**Computed maximum atomic spin moment and maximum gap near the Fermi level for point defects in crystals that contain rubidium**

We calculated the maximum atomic spin moment and maximum gap near the Fermi level of 7 point defects in crystals that contain rubidium with HSE06, using VASP. The results are given in the table. All structures were first relaxed with PBEsol.

```
crystal,crystal structure,defect,max. spin moment of an atom (μB),max. gap near the Fermi level (eV)
Rb3Sb,P6_3/mmc,"Sn-doped, cell of 24 atoms",0.3,0.2
RbKIBr,P4/mmm,"I vacancy, cell of 31 atoms",0.0,3.9
CsRbIBr,P4/mmm,25% Te,0.5,2.7
RbKTiCl6,F-43m,"Rb interstitial, cell of 37 atoms",0.5,2.5
RbNiCl3,P6_3/mmc,"Cr-doped, cell of 30 atoms",3.6,2.0
Rb2KTaO8,I-42m,"Rb vacancy, cell of 23 atoms",0.1,4.7
RbBr,rock salt,"Rb interstitial, cell of 33 atoms",0.0,5.3
```

The maximum gap near the Fermi level is largest for the Rb interstitial in RbBr and smallest for Sn-doped Rb3Sb. The maximum atomic spin moment tends to fall as the maximum gap near the Fermi level rises. For CsRbIBr with 25% Te and Sn-doped Rb3Sb the order is not as expected. CsRbIBr with 25% Te has a larger maximum gap near the Fermi level (2.7 eV against 0.2 eV) and a larger maximum atomic spin moment (0.5 μB against 0.3 μB). The 3 crystals that contain bromine have a mean maximum gap near the Fermi level of 4.0 eV. The others have a mean of 2.4 eV.